## Net spin moment per atom, ionisation energy and electron affinity of films with (100) faces

Below are 8 films with (100) faces with their net spin moment per atom, ionisation energy and electron affinity. All values were calculated with PBEsol using the unnamed code.

| crystal | crystal structure | film | net moment per atom (μB) | ionisation energy (eV) | electron affinity (eV) |
|---|---|---|---|---|---|
| MgFeF4(100) | Cmmm | 6.7 Å | 0.667 | 5.543 | 5.4 |
| LuCrO3(100) | Pnma | 11.0 Å | 0.600 | 4.005 | 3.6 |
| TaCrO4(100) | Pmn2_1 | 6.1 Å | 0.500 | 5.167 | 4.8 |
| CsErSe4(100) | P4/nbm | 6.1 Å | 0.484 | 4.682 | 4.5 |
| K4IrO4(100) | I4/m | 7.8 Å | 0.333 | 1.664 | 1.4 |
| Li2VAlO4(100) | Pmmn | 6.0 Å | 0.250 | 2.596 | 2.4 |
| CeYAg2Se4(100) | C2/m | 18.5 Å | 0.125 | 3.806 | 3.8 |
| V2CuO6(100) | P-1 | 6.9 Å | 0.111 | 6.700 | 6.3 |

The largest net spin moment per atom belongs to MgFeF4(100) and the smallest net spin moment per atom to V2CuO6(100). Sorting by ionisation energy does not bring the net spin moment per atom into any clear order.